Calculations with PBE in VASP supply the formation energy, lattice parameter a, band gap and lattice parameter b of 7 crystals of space group Pc that contain silicon, and the table collects the results.

| crystal | formation energy (eV/atom) | a (Å) | band gap (eV) | b (Å) |
|---|---|---|---|---|
| PdPtSiGe | -0.533 | 7.2534 | 0.00 | 6.1848 |
| MgZnSi2N4 | -0.989 | 5.0534 | 3.37 | 5.2924 |
| Cd2SiSnN4 | -0.108 | 5.5721 | 0.61 | 7.0541 |
| Cd2SiGeN4 | -0.249 | 5.3997 | 1.20 | 6.8635 |
| Ti3PdSi4 | -0.572 | 6.1564 | 0.00 | 6.6072 |
| HfSiO4 | -3.024 | 4.7013 | 4.15 | 4.8754 |
| Mg2SiSnN4 | -0.720 | 5.2859 | 2.14 | 6.7717 |

As a tendency, the crystals whose band gap is larger show a smaller lattice parameter a, even if a few do not fit.